For 6 films that contain rubidium the calculated band gap and electron affinity are given below. The calculations used HSE06 and were run in the unnamed code. Before these calculations, all structures were relaxed with PBE.

| crystal | crystal structure | film | band gap (eV) | electron affinity (eV) |
|---|---|---|---|---|
| RbBH4(001) | – | 10 Å, H at the surface | 6.725 | 0.71 |
| Rb3B3H8F4(001) | – | 10 Å, F at the surface | 6.672 | 0.76 |
| RbF(001) | rock salt | 11.5 Å | 6.491 | 0.57 |
| RbTlSnF6(11-20) | P3m1 | 6.2 Å | 6.132 | 1.44 |
| RbBiO2(001) | C2/c | 10.1 Å | 3.208 | 1.81 |
| Rb3B3H8Cl4(001) | – | 10 Å, Cl at the surface | 2.415 | 2.22 |

The largest electron affinity in the table belongs to Rb3B3H8Cl4(001) (2.22 eV), the smallest to RbF(001) (0.57 eV). There is a tendency for the electron affinity to go down as the band gap goes up, with some exceptions. Compare RbBH4(001) and RbF(001): band gap 6.725 eV and 6.491 eV, electron affinity 0.71 eV and 0.57 eV. Here the crystal with the larger band gap has the larger electron affinity, against the trend.